This table gives the lattice parameter c, volume per atom and density for 7 crystals of space group I4/m that contain oxygen. The values come from calculations with optB88-vdW, done in SIESTA.

```
crystal,c (Å),volume per atom (Å³),density (g/cm³)
Sr2TiSnO6,8.1473,12.99,5.60
Sr2HfSnO6,8.3403,13.86,6.81
Sr2ZrSnO6,8.3744,14.01,5.70
Sr2NbSnO6,8.4857,14.25,5.63
Ba2HfPbO6,8.6172,15.62,8.04
Ba2ZrPbO6,8.6469,15.77,7.04
Ba2NbBiO6,8.7670,16.15,6.91
```

In most cases, a larger volume per atom goes with a higher density. Sr2NbSnO6 does not fit the pattern when set beside Sr2HfSnO6. Its volume per atom is larger (14.25 Å³ against 13.86 Å³). Its density is lower (5.63 g/cm³ against 6.81 g/cm³).

Mean atomic mass over volume per atom gives the density. The mass is taken in u and the volume in Å³. A factor of 1.6605 then yields g/cm³. Consider Sr2TiSnO6 5.60 g/cm³, Sr2ZrSnO6 5.70 g/cm³, Sr2HfSnO6 6.81 g/cm³. Only one element changes, going down its group. The density grows each time.